### Bulk modulus, longitudinal speed of sound and volume per atom of crystals of space group Pm

Listed: bulk modulus, longitudinal speed of sound and volume per atom of 8 crystals of space group Pm, computed with PET-MAD-S 1.6 in UPET 0.3.1.

| crystal | bulk modulus (GPa) | longitudinal speed of sound (km/s) | volume per atom (Å³) |
|---|---|---|---|
| In3Ag3BiSb | 51.12 | 2.80 | 24.585 |
| SiGe4Sn2Pb | 53.09 | 4.01 | 27.797 |
| Al4SbAs2P | 64.67 | 5.67 | 23.806 |
| Si10GeSn | 80.64 | 6.94 | 21.409 |
| Ga3SbN4 | 123.56 | 5.54 | 12.891 |
| YScAl4N6 | 139.78 | 7.90 | 10.498 |
| HfNb3Si2Ge2 | 160.01 | 5.64 | 16.273 |
| Hf2Ti3Mo3N8 | 270.46 | 6.89 | 10.365 |

Of all entries, Hf2Ti3Mo3N8 has the highest bulk modulus (270.46 GPa) and In3Ag3BiSb the lowest (51.12 GPa). Where the bulk modulus is higher, the volume per atom is usually smaller.

Compare SiGe4Sn2Pb (bulk modulus 53.09 GPa, volume per atom 27.797 Å³) with In3Ag3BiSb (bulk modulus 51.12 GPa, volume per atom 24.585 Å³). SiGe4Sn2Pb has the higher bulk modulus, yet the larger volume per atom. Averaged over the 3 crystals that contain nitrogen, the bulk modulus is 177.93 GPa. Over the remaining crystals it is 81.91 GPa.